### Computed outward shift of the neighbours, defect formation energy and maximum shift of a host atom: silicon vacancies in crystals that contain germanium

SevenNet 0.13.0 calculations with SevenNet-l3i5 give the outward shift of the neighbours, defect formation energy and maximum shift of a host atom listed here for 13 silicon vacancies in crystals that contain germanium.

```
crystal   crystal structure                                                defect  mean outward shift of neighbours (Å)  defect formation energy (eV)  max. shift of a host atom (Å)
Si4Ge3Sn                R3m            Si vacancy (site 3 of 4), cell of 31 atoms                                 −0.35                           0.7                            0.4
SiGe3                  R-3m                          Si vacancy, cell of 31 atoms                                 −0.54                           1.4                            2.0
Si3Ge2                  R3m            Si vacancy (site 5 of 6), cell of 39 atoms                                 −0.33                           1.6                            0.6
Si3Ge13                  Cm            Si vacancy (site 1 of 2), cell of 31 atoms                                 −0.30                           1.7                            0.4
SiGe                     Cm  Si vacancy (next to 1 Ge and 3 Si), cell of 35 atoms                                 −0.55                           1.7                            2.1
Si3Ge5                 P3m1            Si vacancy (site 1 of 3), cell of 31 atoms                                 −0.26                           1.9                            0.3
Si4Ge5Sn                R3m            Si vacancy (site 3 of 4), cell of 29 atoms                                 −0.23                           1.9                            0.4
Si9Ge                   R3m            Si vacancy (site 1 of 9), cell of 29 atoms                                 −0.24                           2.5                            0.4
Si14GeC                P3m1           Si vacancy (site 6 of 14), cell of 47 atoms                                  0.17                           2.7                            0.3
Si3Ge3N8                 C2            Si vacancy (site 2 of 2), cell of 27 atoms                                  0.18                          10.2                            0.2
Si2GeN4                  Pm            Si vacancy (site 1 of 4), cell of 27 atoms                                  0.19                          10.9                            0.2
Ge2SiN4              P2_1/m                          Si vacancy, cell of 27 atoms                                  0.13                          11.1                            0.2
Si3GeO8                C2/m            Si vacancy (site 1 of 2), cell of 35 atoms                                  0.13                          14.0                            0.3
```

A smaller outward shift of the neighbours is mostly found in crystals whose maximum shift of a host atom is larger. The trend fails for the Si vacancy in Si4Ge5Sn against the Si vacancy in Si3Ge5. Maximum shift of a host atom: 0.4 Å and 0.3 Å. Outward shift of the neighbours: −0.23 Å and −0.26 Å. So the Si vacancy in Si4Ge5Sn has the larger maximum shift of a host atom, yet its outward shift of the neighbours is larger. Of all crystals here, the Si vacancy in Si2GeN4 has the largest outward shift of the neighbours and the Si vacancy in SiGe the smallest.